# The elastic constant C13, lattice parameter a and elastic constant C11 of crystals of space group I-42d that contain sulfur from calculations

In this section we compare 7 crystals of space group I-42d that contain sulfur. With PBEsol in SIESTA, we calculate their elastic constant C13, lattice parameter a and elastic constant C11, which the table lists.

```
crystal	C13 (GPa)	a (Å)	C11 (GPa)
Cd2TeS	51.5	6.1431	68.20
Cd2SeS	57.2	5.9355	72.15
MgCdS2	55.8	5.7285	73.86
LiInS2	34.3	5.6836	47.89
SnS2	19.6	5.5554	24.91
Ga2SiS	46.9	5.5536	94.26
GeS2	25.1	5.5013	39.44
```

Of all the crystals here, Cd2TeS shows the largest lattice parameter a, at 6.1431 Å, while GeS2 shows the smallest lattice parameter a, at 5.5013 Å. As a rule, the table shows a larger lattice parameter a for crystals whose elastic constant C13 is higher. The trend breaks for Cd2SeS and Cd2TeS. Although the elastic constant C13 of Cd2SeS is higher (57.2 GPa, compared with 51.5 GPa for Cd2TeS), the lattice parameter a of Cd2SeS is smaller (5.9355 Å, compared with 6.1431 Å).